Here we compare 12 sheets that contain oxygen by their maximum atomic spin moment, work function, density of states near the Fermi level and energy above the bulk. The values are not measured but calculated, with PBE+D3(BJ) in VASP 6.6.1.

```
crystal            form  max. spin moment of an atom (μB)  work function (eV)  DOS within 0.2 eV of the Fermi level (states/eV per atom)  energy above the bulk (J/m²)
Ca2FeClO3  single layer                             3.421                4.75                                                       0.38                          0.48
VBrO       single layer                             1.882                4.93                                                       0.78                          0.28
VClO           2 layers                             1.880                5.18                                                       0.74                          0.27
V2CO2          2 layers                             0.416                5.31                                                       0.77                          0.46
VMn3O8         2 layers                             2.885                6.61                                                       0.29                          0.29
Mn3CrO8        2 layers                             2.842                7.17                                                       0.33                          0.28
Mn2FeO6    single layer                             2.783                7.25                                                       0.55                          0.24
CrNiO4     single layer                             1.866                7.27                                                       0.44                          0.32
FeCoO4         2 layers                             2.037                7.51                                                       0.60                          0.29
CrCo3O8    single layer                             1.348                7.53                                                       0.75                          0.31
CoO2           3 layers                             0.742                7.69                                                       0.78                          0.35
CoNiO4     single layer                             0.771                7.73                                                       0.43                          0.33
```

By and large, the maximum atomic spin moment falls as the density of states near the Fermi level rises in this table, so that a higher density of states near the Fermi level usually means a smaller maximum atomic spin moment. Compare VBrO with CoNiO4. The density of states near the Fermi level of VBrO is 0.78 states/eV per atom, that of CoNiO4 0.43 states/eV per atom, and yet the maximum atomic spin moment of VBrO (1.882 μB) is larger than that of CoNiO4 (0.771 μB). Among the crystals listed, 3 contain manganese. Their maximum atomic spin moment averages 2.837 μB, compared with 1.596 μB for the others. VBrO and V2CO2 have nearly the same density of states near the Fermi level (0.78 states/eV per atom and 0.77 states/eV per atom), but clearly different maximum atomic spin moment (1.882 μB and 0.416 μB). Looking down the column for maximum atomic spin moment, we find the largest value for Ca2FeClO3 (3.421 μB) and the smallest for V2CO2 (0.416 μB).